**Calculated minimum direct gaps for crystals that contain germanium**

Below are the calculated minimum direct gaps of 13 crystals that contain germanium. The calculations used PBE0 as implemented in VASP. The calculations start from structures that had previously been relaxed with rev-vdW-DF2. The mean atomic mass depends only on the formula of a crystal and is therefore not part of the calculated results.

| crystal | structure | mean atomic mass (u) | minimum direct gap (eV) |
|---|---|---|---|
| Ge2Bi2Te5 | R3m | 133.47 | 0.9 |
| Ge2Sb2Te5 | P-3m1 | 114.09 | 1.1 |
| GeBi4Te7 | P-3m1 | 150.15 | 1.3 |
| GeSn3S4 | Cm | 69.62 | 1.8 |
| Sc2Ge2Se5 | P-3m1 | 70.00 | 1.9 |
| ScGaGe2S5 | P3m1 | 46.69 | 1.9 |
| Ge2SeS | Amm2 | 64.07 | 2.0 |
| Sc2Ge2S5 | P-3m1 | 43.94 | 2.1 |
| Sc2Ge2O5 | P-3m1 | 35.02 | 2.4 |
| Sc4GeTe7 | P-3m1 | 95.47 | 2.5 |
| GeS | Pnma | 52.34 | 2.6 |
| GeSn3O4 | Cm | 61.59 | 3.0 |
| ZnGeO2 | P4mm | 42.50 | 3.8 |

Of all the entries, ZnGeO2 reaches the largest minimum direct gap and Ge2Bi2Te5 the smallest, with 3.8 eV and 0.9 eV respectively. Crystals with a higher mean atomic mass tend to have a smaller minimum direct gap, though not in every case.

A departure from this pattern is seen for Sc4GeTe7 and ScGaGe2S5. Their mean atomic masses are 95.47 u and 46.69 u, so Sc4GeTe7 has the higher mean atomic mass, but the minimum direct gaps are 2.5 eV and 1.9 eV, so the minimum direct gap of Sc4GeTe7 is larger. Within the series Sc2Ge2O5 2.4 eV, Sc2Ge2S5 2.1 eV, Sc2Ge2Se5 1.9 eV, where one element is replaced by the next one down its group, the minimum direct gap decreases every time. The mean minimum direct gap is 3.1 eV for the 3 crystals that contain oxygen and 1.8 eV for all other entries.